Computed ionisation energy and band gap of films that contain bromine

Listed are 11 films that contain bromine with their ionisation energy and band gap, all calculated with LDA as implemented in CP2K 2026.2. All crystal structures are those relaxed with r2SCAN before the present runs.

\begin{tabular}{lrrrr}
\hline
crystal & crystal structure & film & ionisation energy (eV) & band gap (eV) \\
\hline
Na3BrCl2(110) & I4/mmm & 8.6 Å & 6.8 & 4.516 \\
Cs2SnBr6(111) & Fm-3m & 18.7 Å & 6.5 & 1.354 \\
CsCaBr3(10-10) & P6\_3/mmc & 6.7 Å & 6.4 & 4.296 \\
Rb2CuBr2Cl2(001) & Cmce & 10.7 Å & 6.2 & 0.498 \\
MgInBr3(001) & Pnma & 15.1 Å & 6.1 & 1.989 \\
Cs2MgCdBr6(10-10) & P-3m1 & 13.1 Å & 6.0 & 3.204 \\
RbKIBr(110) & P4/mmm & 13.8 Å & 6.0 & 3.833 \\
AgBr(110) & rock salt & 14.0 Å & 5.8 & 0.447 \\
CdBiS2Br(010) & C2/m & 6.0 Å & 5.8 & 0.816 \\
Si2Ge2Br(0001) & – & 13 Å, H-capped, Br at the surface & 5.7 & 0.414 \\
Cs2ScCoBr6(10-10) & P-3m1 & 19.7 Å & 3.2 & 0.554 \\
\hline
\end{tabular}

- Where the band gap is larger, the ionisation energy is mostly higher too.
- The tendency does not hold for RbKIBr(110) and Cs2SnBr6(111). With a larger band gap (3.833 eV against 1.354 eV), RbKIBr(110) still has a lower ionisation energy (6.0 eV against 6.5 eV).
- The ionisation energy of Na3BrCl2(110), 6.8 eV, is the highest ionisation energy listed, while that of Cs2ScCoBr6(10-10), 3.2 eV, is the lowest ionisation energy.